The defect formation energy and density of states near the Fermi level given below for 9 zirconium vacancies were obtained from PBEsol calculations performed with GPAW.

| crystal | crystal structure | defect | defect formation energy (eV) | DOS within 0.4 eV of the Fermi level (states/eV per atom) |
|---|---|---|---|---|
| ZrTe | WC type | Zr vacancy, cell of 35 atoms | 0.34 | 0.4 |
| Zr2Ti3 | Cm | Zr vacancy (next to 6 Ti and 6 Zr), cell of 29 atoms | 2.16 | 1.3 |
| Zr2Hf3CN4 | Cm | Zr vacancy (next to 6 N), cell of 29 atoms | 3.14 | 0.2 |
| ZrCu5 | F-43m | Zr vacancy, cell of 23 atoms | 3.26 | 0.5 |
| ZrGeSb | P4/nmm | Zr vacancy, cell of 23 atoms | 4.09 | 0.5 |
| ZrTiN2 | P4/mmm | Zr vacancy, +1.5% biaxial strain in the (001) plane, cell of 31 atoms | 4.45 | 0.4 |
| ZrHf3CN3 | Pmm2 | Zr vacancy, cell of 31 atoms | 4.50 | 0.2 |
| Zr2InC | P6_3/mmc | Zr vacancy, cell of 31 atoms | 5.70 | 0.5 |
| Zr3HfC4 | P4/mmm | Zr vacancy (site 2 of 2), cell of 31 atoms | 9.51 | 0.3 |

For the crystals considered here, knowing the defect formation energy gives little indication of the density of states near the Fermi level. The values of defect formation energy span the interval between 0.34 eV, for the Zr vacancy in ZrTe, and 9.51 eV, for the Zr vacancy in Zr3HfC4. Of the crystals listed, 4 contain carbon. Their defect formation energy averages 5.71 eV, whereas the remaining crystals average 2.86 eV. In all cases the defects carry no charge, and the energies assume that atoms are exchanged with the pure elements.